Below you find the band gap, effective electron mass and mean nearest-neighbour distance of 7 crystals that contain zirconium. None of these values were measured. They were calculated with r2SCAN in VASP. The average atomic mass is given for reference. It follows from the formula of each crystal.

```
crystal            mean atomic mass (u)  band gap (eV)  electron mass (mₑ)  mean nearest-neighbour distance (Å)
ZrPb2O6 (P-3m1)                      67            0.4               0.204                                2.236
ZrHfGe2O8 (Amm2)                     45            1.6               0.299                                1.927
Zr3SiO8 (P4/mmm)                     36            1.1               0.337                                2.142
Zr3Ge3N8 (P-6)                       43            1.9               0.348                                1.911
Zr3HfSe8 (P-43m)                     90            0.8               0.397                                2.668
Sr3Zr2HfO9 (Cmmm)                    51            4.0               0.514                                2.226
Zr3HfO8 (Amm2)                       48            4.7               0.873                                2.068
```

The effective electron mass and the band gap tend to move together. Where the effective electron mass is larger, the band gap is usually larger too. A few crystals may not follow this. Here is one exception. The effective electron mass of Zr3HfSe8 is 0.397 mₑ, and that of ZrHfGe2O8 is 0.299 mₑ. So Zr3HfSe8 has the larger effective electron mass. But the band gap of Zr3HfSe8 is smaller: 0.8 eV, compared with 1.6 eV for ZrHfGe2O8.